For 12 crystals of space group I4_1/amd, we calculated the band gaps with WC as implemented in GPAW. Structural relaxation was carried out earlier with a separate method, r2SCAN. The mean atomic mass in the table is not a result of the calculations. It follows directly from the chemical formula.

\begin{tabular}{lrr}
\hline
crystal & band gap (eV) & mean atomic mass (u) \\
\hline
ZrSiO4 & 4.613 & 31 \\
CsReO4 & 4.269 & 64 \\
LiGaO2 & 3.330 & 27 \\
LuVO4 & 2.881 & 48 \\
HfSnO4 & 2.486 & 60 \\
TiO2 & 2.087 & 27 \\
BaAg2O2 & 1.761 & 77 \\
SnO2 & 1.578 & 50 \\
LiTlO2 & 0.382 & 61 \\
Si2Ge & 0.378 & 43 \\
Si2C & 0.000 & 23 \\
Si2Sn & 0.000 & 58 \\
\hline
\end{tabular}

The data give no clear sign that the mean atomic mass depends on the band gap. The mean band gap is 2.599 eV among the 9 crystals that contain oxygen and 0.126 eV among the others.

Calculated band gaps at the WC level are usually smaller than measured band gaps.